Calculations with r2SCAN in the unnamed plane-wave code provided the distance to the site's neighbours, change in volume per atom and gap between filled and empty levels for the 7 point defects in crystals that contain oxygen in the following table.

```
crystal    crystal structure                      defect  mean distance to neighbours (Å)  change in volume (%)  gap between filled and empty levels (eV)
Ba4Zr3O10             I4/mmm  Br-doped, cell of 34 atoms                            2.880                   4.6                                       0.0
AlAgO2                Pna2_1  Cd-doped, cell of 32 atoms                            2.152                   2.7                                       0.0
Si2N2O                Cmc2_1                    8.33% Sb                            2.425                   2.1                                       1.4
ScVO4               I4_1/amd  Hf-doped, cell of 48 atoms                            1.929                   2.0                                       0.0
Bi2O3                   P31c  Ge-doped, cell of 40 atoms                            1.801                   0.5                                       1.2
ZrHf2TiO8                I-4  Nb-doped, cell of 24 atoms                            2.172                  -0.8                                       1.0
LaGaO3                  R-3c  Al-doped, cell of 40 atoms                            1.917                  -0.9                                       4.7
```

Across the table, change in volume per atom and gap between filled and empty levels tend to move in opposite directions: where the change in volume per atom is larger, the gap between filled and empty levels is mostly smaller. One case against the tendency: Si2N2O with 8.33% Sb, with a larger change in volume per atom than Nb-doped ZrHf2TiO8 (2.1 % against -0.8 %), has a gap between filled and empty levels of 1.4 eV, which is larger than the 1.0 eV of Nb-doped ZrHf2TiO8.